The following entries cover 10 crystals of space group Cccm that contain oxygen. Their formation energy, maximum atomic spin moment and lattice parameter c are calculated values, obtained with PBE+U in VASP.

| crystal | formation energy (eV/atom) | max. spin moment of an atom (μB) | c (Å) |
|---|---|---|---|
| RbNiAgO2 | -0.85 | 1.76 | 6.825 |
| KNiAgO2 | -0.88 | 1.76 | 6.865 |
| RbTlNiO2 | -0.92 | 1.78 | 6.802 |
| RbLiCoO2 | -1.54 | 2.57 | 6.636 |
| CsNaCoO2 | -1.37 | 2.60 | 6.761 |
| KLiFeO2 | -1.64 | 3.64 | 6.866 |
| RbFeAgO2 | -1.08 | 4.05 | 6.199 |
| KNaMnO2 | -1.69 | 4.47 | 7.034 |
| RbNaMnO2 | -1.67 | 4.47 | 6.982 |
| CsNaMnO2 | -1.65 | 4.48 | 6.999 |

At one end of the range stands RbNiAgO2, with a formation energy of -0.85 eV/atom. At the other stands KNaMnO2, with -1.69 eV/atom. A larger maximum atomic spin moment generally goes with a lower formation energy in this table, with some exceptions.

One exception is RbFeAgO2: its maximum atomic spin moment of 4.05 μB is larger than the 2.57 μB of RbLiCoO2, but its formation energy, -1.08 eV/atom, is higher than that of RbLiCoO2, -1.54 eV/atom. In the series KNaMnO2 -1.69 eV/atom, RbNaMnO2 -1.67 eV/atom, CsNaMnO2 -1.65 eV/atom, only one element changes, moving down a group, and the formation energy rises at each step. Among the entries, 3 crystals contain nickel. Their mean formation energy is -0.88 eV/atom, while that of the others is -1.52 eV/atom.

Such calculations leave open whether each of these crystals can be made, and some of them exist only on paper.